**Crystals that contain bromine, calculated volume per atom, density and band gap**

Calculations with r2SCANh in VASP gave the volume per atom, density and band gap of 6 crystals that contain bromine, which are listed here. The column of mean atomic mass follows from composition alone.

| crystal | structure | volume per atom (Å³) | density (g/cm³) | mean atomic mass (u) | band gap (eV) |
|---|---|---|---|---|---|
| AgBr | rock salt | 24.2 | 6.440 | 93.9 | 1.97 |
| RbBr | rock salt | 41.5 | 3.312 | 82.7 | 5.52 |
| KBr | CsCl type | 31.4 | 3.144 | 59.5 | 5.39 |
| KBr | rock salt | 35.9 | 2.749 | 59.5 | 5.71 |
| RbBr | zinc blende | 57.9 | 2.370 | 82.7 | 5.27 |
| KBr | zinc blende | 50.2 | 1.969 | 59.5 | 5.46 |

Across the table, the volume per atom generally falls as the density rises. The tendency does not hold for RbBr (rock salt) and KBr (CsCl type). Although RbBr (rock salt) has the higher density, 3.312 g/cm³ compared with 3.144 g/cm³, its volume per atom of 41.5 Å³ is larger than the 31.4 Å³ of KBr (CsCl type). For RbBr (rock salt) the volume per atom is the larger, yet the density is also the higher. This is explained by the mean atomic mass: 82.7 u for RbBr (rock salt), compared with 59.5 u for KBr (CsCl type). Crystals that have the rock-salt structure, 3 in number, average a density of 4.167 g/cm³. The rest average 2.494 g/cm³.